Here we have 10 copper-doped crystals. For each one, the substitution energy, distance to the site's neighbours and change in volume per atom were calculated with MACE-MPA-0 in MACE.

```
crystal,crystal structure,defect,substitution energy (eV),mean distance to neighbours (Å),change in volume (%)
Mg4ZrN4,P-43m,"Cu-doped, cell of 36 atoms",0.996,2.197,-0.303
MoN,P6_3mc,"Cu-doped, cell of 32 atoms",2.065,2.225,0.389
ZnS,R3m,"Cu-doped, cell of 30 atoms",1.535,2.319,-0.149
CoP3,Im-3,"Cu-doped, cell of 32 atoms",2.332,2.347,1.335
Hf3N4,I-43d,"Cu-doped, cell of 28 atoms",6.923,2.377,-0.041
Ga5Ni,I4/mcm,"Cu-doped, cell of 24 atoms",0.973,2.638,1.531
Ni2AgSn,Heusler,"Cu-doped, cell of 32 atoms",0.169,2.699,0.546
Al2NiRu,P4/mmm,"Cu-doped, cell of 32 atoms",0.987,2.735,-0.542
Al2Ru,I4/mmm,"Cu-doped, cell of 27 atoms",2.131,2.793,0.282
Ag3Pt,Cu3Au type,"Cu-doped, cell of 32 atoms",0.282,2.875,-0.393
```

In the table, Cu-doped Ga5Ni has the largest change in volume per atom. That value is 1.531 %. At the other end sits Cu-doped Al2NiRu, with -0.542 %. Put the change in volume per atom next to the distance to the site's neighbours. No clear pattern shows up in this set.

The defects carry no charge. Their energies are given for exchange of atoms with the pure elements.